Overview of the calculated change in volume per atom and gap between filled and empty levels of tantalum-doped crystals that contain silicon

For 7 tantalum-doped crystals that contain silicon, the change in volume per atom and gap between filled and empty levels were calculated with r2SCAN using VASP, and the results are given in the table.

```
crystal,crystal structure,defect,change in volume (%),gap between filled and empty levels (eV)
HfSiC2,R3m,"Ta-doped, cell of 28 atoms",-0.90,0.000
Hf2SiGeO8,I-4,"Ta-doped, cell of 24 atoms",-0.65,1.354
ScNbSi2O8,I-4m2,"Ta-doped, cell of 48 atoms",-0.03,3.342
W2MoSi6,C222,"Ta-doped, cell of 36 atoms",0.63,0.000
WMo2Si6,C222,"Ta-doped, cell of 36 atoms",0.63,0.000
SiGeO4,Cmmm,"Ta-doped, cell of 24 atoms",4.18,0.772
SnSiO4,P2_1,"Ta-doped, cell of 24 atoms",9.77,0.530
```

Within this set, the change in volume per atom cannot be inferred from the gap between filled and empty levels, as no clear trend connects the two. Averaged over the 4 crystals that contain oxygen, the gap between filled and empty levels is 1.500 eV. For the other crystals, the average is 0.000 eV.